### Density and volume per atom of crystals of space group P6_3/mmc

Table of density and volume per atom, calculated with PET-MAD-S 1.6 in UPET, covering 12 crystals of space group P6_3/mmc. The mean atomic mass is not a calculated result but follows from the formula.

```
crystal  mean atomic mass (u)  density (g/cm³)  volume per atom (Å³)
Li2Ga                      28             2.92                  15.8
Al5C3N                     21             3.06                  11.2
LiNbS2                     41             4.29                  15.9
CsCdBr3                    97             4.59                  35.1
BaIn2P2                    86             5.07                  28.1
Ti2GeC                     45             5.63                  13.3
ZnO                        41             5.99                  11.3
HgTe                      164             7.66                  35.6
Ti3Pb                      88             7.79                  18.7
TlGeN2                     76             7.79                  16.2
Pt2Ge                     154            16.77                  15.3
Au                        197            18.33                  17.8
```

There is a general tendency here for a higher mean atomic mass to go with a higher density. CsCdBr3 goes against this: its mean atomic mass is higher than that of ZnO (97 u against 41 u), yet its density of 4.59 g/cm³ is lower than the 5.99 g/cm³ of ZnO.

Why CsCdBr3 is less dense than ZnO despite its heavier atoms: each atom takes up more space (35.1 Å³ against 11.3 Å³). Since density is mass over volume per atom, that accounts for it. The highest density in the table is that of Au (18.33 g/cm³), the lowest that of Li2Ga (2.92 g/cm³).